### Films that contain arsenic: calculated work function and density of states near the Fermi level

Using SIESTA with PBEsol, I calculated the work function and density of states near the Fermi level of 9 films that contain arsenic, as listed below. The structures were not relaxed in these runs, as that had already been done with PBE.

| crystal | crystal structure | film | work function (eV) | DOS within 0.2 eV of the Fermi level (states/eV per atom) |
|---|---|---|---|---|
| TaNbAsP(010) | Imm2 | 5.1 Å | 4.23 | 0.93 |
| BaRu2As2(101) | I4/mmm | 11.9 Å | 3.94 | 0.67 |
| KFe2As2(101) | I4/mmm | 3.6 Å | 4.03 | 0.66 |
| BaNi2As2(100) | I4/mmm | 4.2 Å | 4.31 | 0.64 |
| CoNiAs2(11-20) | P-3m1 | 3.6 Å | 4.83 | 0.55 |
| Ta2AsP(010) | Imm2 | 6.8 Å | 4.63 | 0.52 |
| Ru2AsP(010) | Pmc2_1 | 13.0 Å | 4.05 | 0.52 |
| NbMoAs4(100) | C2/m | 16.8 Å | 4.71 | 0.48 |
| La2Au2SnAs(11-20) | P-6m2 | 7.0 Å | 3.74 | 0.44 |

Across these crystals, knowing the density of states near the Fermi level told little about the work function. The smallest work function belonged to La2Au2SnAs(11-20) (3.74 eV) and the largest work function to CoNiAs2(11-20) (4.83 eV).